On the work function, surface energy and mean nearest-neighbour distance of films with (010) faces that contain silicon

r2SCAN calculations in the unnamed code give the work function, surface energy and mean nearest-neighbour distance shown below for 15 films with (010) faces that contain silicon.

| crystal | crystal structure | film | work function (eV) | surface energy (J/m²) | mean nearest-neighbour distance (Å) |
|---|---|---|---|---|---|
| Th2SiGe(010) | Pmc2_1 | 11.7 Å | 3.31 | 1.518 | 2.8699 |
| SiSn2Pb(010) | P2_1/m | 4.4 Å | 4.17 | 0.494 | 2.7725 |
| LaSi(010) | Pnma | 5.9 Å | 3.00 | 0.922 | 2.7655 |
| TiSi2(010) | Immm | 5.1 Å | 4.27 | 1.949 | 2.5801 |
| Sc2Pt3Si2(010) | Pbam | 8.7 Å | 3.75 | 1.945 | 2.5366 |
| ScNbSi2(010) | Pmc2_1 | 10.4 Å | 3.74 | 2.028 | 2.5226 |
| HfTiSi4(010) | Amm2 | 5.4 Å | 4.56 | 2.165 | 2.4965 |
| TiSiGe(010) | Fdd2 | 4.3 Å | 4.18 | 1.610 | 2.4780 |
| TiNbSi4(010) | Amm2 | 5.3 Å | 4.58 | 2.068 | 2.4767 |
| Pd2SiGe(010) | Pmc2_1 | 12.3 Å | 4.31 | 1.622 | 2.4412 |
| Ni2Pd3PtSi3(010) | Amm2 | 21.1 Å | 4.69 | 1.973 | 2.3466 |
| NiPdSi2(010) | Pmn2_1 | 5.4 Å | 5.00 | 1.816 | 2.3235 |
| Rh2SiGe(010) | Pmc2_1 | 6.4 Å | 4.38 | 2.295 | 2.3114 |
| NiPtSiGe(010) | P2_1/m | 3.5 Å | 4.71 | 1.135 | 2.2707 |
| CoNiSiGe(010) | Pmc2_1 | 11.6 Å | 4.37 | 2.283 | 2.2574 |

With 2.8699 Å, Th2SiGe(010) tops the table in mean nearest-neighbour distance. At the bottom is CoNiSiGe(010), with 2.2574 Å. A larger work function mostly goes with a smaller mean nearest-neighbour distance.

This does not hold for Ni2Pd3PtSi3(010) and CoNiSiGe(010). Although Ni2Pd3PtSi3(010) has the larger work function (4.69 eV against 4.37 eV), its mean nearest-neighbour distance of 2.3466 Å is larger than the 2.2574 Å of CoNiSiGe(010). HfTiSi4(010) is another exception: its work function is larger than that of Pd2SiGe(010) (4.56 eV against 4.31 eV), yet its mean nearest-neighbour distance is larger (2.4965 Å against 2.4412 Å).